# Table of density and effective electron mass: crystals that contain strontium

The table collects calculated density and effective electron mass for 8 crystals that contain strontium. The method was PBEsol+D3, and the program SIESTA 5.4.2.

| crystal | structure | density (g/cm³) | electron mass (mₑ) |
|---|---|---|---|
| SrMgO4 | I422 | 4.25 | 0.84 |
| SrCaO4 | I422 | 4.31 | 0.74 |
| BaSrO4 | I422 | 5.45 | 0.58 |
| BaSrO4 | Cmmm | 5.37 | 0.56 |
| SrBiIO2 | Cmcm | 6.89 | 0.53 |
| SrO | rock salt | 5.18 | 0.48 |
| Sr2Sb2S3O2 | C2/m | 4.84 | 0.36 |
| SrMgSe2 | R-3m | 4.58 | 0.17 |

Knowing the effective electron mass of a crystal in this table tells us little about its density. The largest effective electron mass in the table belongs to SrMgO4, at 0.84 mₑ, and the smallest to SrMgSe2, at 0.17 mₑ.